Crystals of space group P-3m1: longitudinal speed of sound, formation energy, Poisson's ratio and transverse speed of sound

This section reports calculated longitudinal speed of sound, formation energy, Poisson's ratio and transverse speed of sound for 20 crystals of space group P-3m1. All values come from PET-MAD-S 1.6 calculations carried out in UPET 0.3.1.

```
crystal   longitudinal speed of sound (km/s)  formation energy (eV/atom)  Poisson's ratio  transverse speed of sound (km/s)
KAgI2                                   2.56                      -1.078           0.3507                              1.23
K2AgBr3                                 2.92                      -1.556           0.3487                              1.41
ZnSn2Te3                                3.14                      -0.255           0.3387                              1.55
CdPb2Se3                                3.23                      -0.671           0.3319                              1.62
CsRbZrF6                                3.28                      -3.709           0.2915                              1.78
CaCd2Sb2                                3.47                      -0.589           0.2838                              1.91
AlIn2Sb3                                3.66                      -0.019           0.3037                              1.94
SrHfCl2                                 3.74                      -0.999           0.1883                              2.32
Hf2MoN3                                 5.50                      -1.398           0.3252                              2.80
Ta3WC2                                  5.31                      -0.556           0.2923                              2.88
Ca2NF                                   6.07                      -2.177           0.3201                              3.12
ScAl2Ru3                                6.10                      -0.651           0.2982                              3.27
Zr2MoN3                                 6.75                      -1.393           0.3360                              3.36
Lu2ScAl9                                5.58                      -0.447           0.1991                              3.42
Mg3P2                                   6.97                      -0.787           0.2755                              3.88
TaNbVC3                                 6.88                      -0.659           0.2355                              4.05
Al2InF9                                 7.48                      -3.497           0.2901                              4.07
Ti2MoN3                                 8.19                      -1.411           0.2860                              4.49
Sc2InN3                                 7.91                      -1.458           0.2270                              4.70
YAl2N3                                  8.85                      -1.420           0.2319                              5.23
```

At 0.3507, the Poisson's ratio of KAgI2 exceeds that of every other entry, and at 0.1883, the Poisson's ratio of SrHfCl2 is below all the rest. There is a general tendency for the transverse speed of sound to be lower where the Poisson's ratio is higher, although the pattern is not strict. Al2InF9 and SrHfCl2 illustrate an exception: the Poisson's ratio of Al2InF9 (0.2901) is higher than that of SrHfCl2 (0.1883), but the transverse speed of sound of Al2InF9 (4.07 km/s) is higher than that of SrHfCl2 (2.32 km/s).